The minimum direct gaps of the 9 crystals of two elements in the following table are calculated values, obtained with HSE06@PBE as implemented in GPAW. Each structure entered these calculations after a prior relaxation with PBEsol. The mean atomic mass needs no calculation of the crystal and is obtained from the formula alone.

| crystal | minimum direct gap (eV) | mean atomic mass (u) |
|---|---|---|
| AlN (rock salt) | 7.12 | 20 |
| PbF2 (P2_12_12_1) | 5.59 | 82 |
| Ta2O5 (C2/c) | 5.21 | 63 |
| AgBr (rock salt) | 3.83 | 94 |
| SiO2 (fluorite) | 3.65 | 20 |
| MgSe (zinc blende) | 3.55 | 52 |
| SiSe2 (P3_221) | 2.47 | 62 |
| Si2Ge (Imm2) | 1.64 | 43 |
| ZnSb (Pbca) | 0.91 | 94 |

Among the entries, AlN has the largest minimum direct gap at 7.12 eV, while ZnSb has the smallest, at 0.91 eV. Across these entries, the minimum direct gap does not follow the mean atomic mass in any recognizable way. Among the 3 crystals that contain silicon, the minimum direct gap averages 2.59 eV, whereas the others give a mean of 4.37 eV.